Listed below are the calculated shear modulus, bulk modulus and minimum optical phonon frequency of 11 crystals that contain titanium. The calculations were done with PET-OMat-S in UPET 0.3.1.

```
crystal,shear modulus (GPa),bulk modulus (GPa),min. optical phonon at Γ (cm⁻¹)
Hf3Ti5N8 (P2/m),146.2,253.12,92.5
Zr2HfTiN4 (Pmm2),134.3,230.55,146.0
TiNb2N3 (C2/m),124.8,275.19,-167.5
Zr3TiN2 (Amm2),105.5,173.09,151.4
TiNbCo4 (R-3m),103.0,193.75,38.8
TiIrRu2O8 (Cmm2),98.4,238.82,109.4
TiNb2VO8 (C2/m),79.9,187.46,-88.2
TiAlCoNi (Pmmm),58.4,154.65,136.7
Ti3Zn5 (P4/mmm),47.8,97.95,74.6
TiPdSi2 (Pmc2_1),45.3,138.25,88.8
YTi2Si2 (P-3m1),29.0,79.15,128.7
```

No clear trend links the minimum optical phonon frequency to the bulk modulus in this table. At the two ends of the range in minimum optical phonon frequency are Zr3TiN2, with 151.4 cm⁻¹, and TiNb2N3, with -167.5 cm⁻¹.

A negative frequency in this table is to be read as an imaginary one. This indicates that the structure, as given, is not a stable form.